The values below were calculated, not measured. They cover minimum direct gap and mean nearest-neighbour distance for 7 crystals that contain oxygen and were obtained with optB86b-vdW+U in VASP.

| crystal | minimum direct gap (eV) | mean nearest-neighbour distance (Å) |
|---|---|---|
| InCuO2 (P6_3/mmc) | 1.142 | 1.926 |
| SiPb6O8 (F-43m) | 2.311 | 2.021 |
| MgZnO2 (P-3m1) | 3.224 | 2.091 |
| SiSn6O8 (F-43m) | 1.706 | 1.957 |
| AlCuO2 (P6_3/mmc) | 3.216 | 1.875 |
| CeO2 (fluorite) | 2.455 | 2.370 |
| SiGe6O8 (F-43m) | 2.533 | 1.850 |

In minimum direct gap, the table spanned 1.142 eV (InCuO2) to 3.224 eV (MgZnO2). The data gave no sign of a clear link between mean nearest-neighbour distance and minimum direct gap. The series SiGe6O8 2.533 eV, SiSn6O8 1.706 eV, SiPb6O8 2.311 eV replaced one element by the next in its group, and the minimum direct gap changed direction along the way.